Effective hole mass, formation energy and band gap in a set of crystals of space group Pm

The following table holds calculated values. It gives the effective hole mass, formation energy and band gap for 10 crystals of space group Pm. The calculations used PBE in ABINIT. Mean atomic mass comes directly from the formula. The calculations do not produce it. One should expect PBE to give band gaps somewhat below the measured values.

| crystal | hole mass (mₑ) | formation energy (eV/atom) | mean atomic mass (u) | band gap (eV) |
|---|---|---|---|---|
| Al2GaBN4 | 0.614 | −0.92 | 23.8 | 3.216 |
| Al3GaO6 | 0.779 | −2.55 | 24.7 | 3.191 |
| ZrSi3GeSnN8 | 1.856 | −0.54 | 34.2 | 1.908 |
| SiGeSn2O8 | 1.635 | −1.73 | 38.8 | 1.159 |
| Al2BP3 | 0.336 | −0.35 | 26.3 | 0.919 |
| AlGaBP3 | 0.278 | −0.29 | 33.4 | 0.888 |
| Ga2BP3 | 0.238 | −0.24 | 40.5 | 0.750 |
| Sc5Al3N8 | 0.435 | −1.59 | 26.1 | 0.487 |
| AlGa3In4N8 | 0.218 | −0.23 | 50.5 | 0.436 |
| Y3Sc4GaN8 | 0.429 | −1.54 | 39.3 | 0.388 |

No crystal in the table has a band gap above that of Al2GaBN4, which is 3.216 eV. None has a band gap below that of Y3Sc4GaN8, which is 0.388 eV. In most cases, the crystal with the larger band gap has the lower mean atomic mass. SiGeSn2O8 and Sc5Al3N8 go against this tendency. The band gap of SiGeSn2O8 is larger, at 1.159 eV against 0.487 eV. Yet its mean atomic mass is higher, at 38.8 u against 26.1 u.